**Films with (11-20) faces that contain tellurium: surface energy, band gap, mean nearest-neighbour distance and electron affinity**

Each of the 13 films with (11-20) faces that contain tellurium below appears with its surface energy, band gap, mean nearest-neighbour distance and electron affinity. The values come from calculations with PBE in VASP.

```
crystal,crystal structure,film,surface energy (J/m²),band gap (eV),mean nearest-neighbour distance (Å),electron affinity (eV)
MgZnTe2(11-20),P3m1,8.9 Å,0.22,2.168,2.6707,3.4
BeTe(11-20),wurtzite,14.0 Å,0.36,2.116,2.4163,3.2
InAuTeSe(11-20),R3m,4.5 Å,0.06,1.851,2.6074,3.8
MgCd3Te2Se2(11-20),P3m1,6.8 Å,0.23,1.804,2.6708,3.8
ZnHgTeSe(11-20),R3m,4.4 Å,0.06,1.722,2.5366,3.8
MgCd2Te3(11-20),P3m1,9.3 Å,0.23,1.683,2.7952,3.8
Be2Cd2TeS3(11-20),P3m1,7.8 Å,-0.17,1.643,2.2738,3.7
HgZnTe2(11-20),R3m,4.5 Å,0.11,1.631,2.6570,3.6
InCuTe2(11-20),P3m1,4.4 Å,0.18,1.152,2.5894,3.8
CdHgTeSe(11-20),R3m,6.8 Å,0.18,1.047,2.7029,4.2
InAuTe2(11-20),P3m1,6.9 Å,0.15,0.838,2.7574,4.2
MnZnTeO(11-20),P3m1,5.9 Å,-0.02,0.702,2.1174,4.1
TeO3(11-20),R-3c,10.1 Å,1.00,0.295,1.9147,8.3
```

The band gap and the mean nearest-neighbour distance show no clear relation in this table. Of all entries, MgCd2Te3(11-20) shows the largest mean nearest-neighbour distance (2.7952 Å), while TeO3(11-20) shows the smallest (1.9147 Å).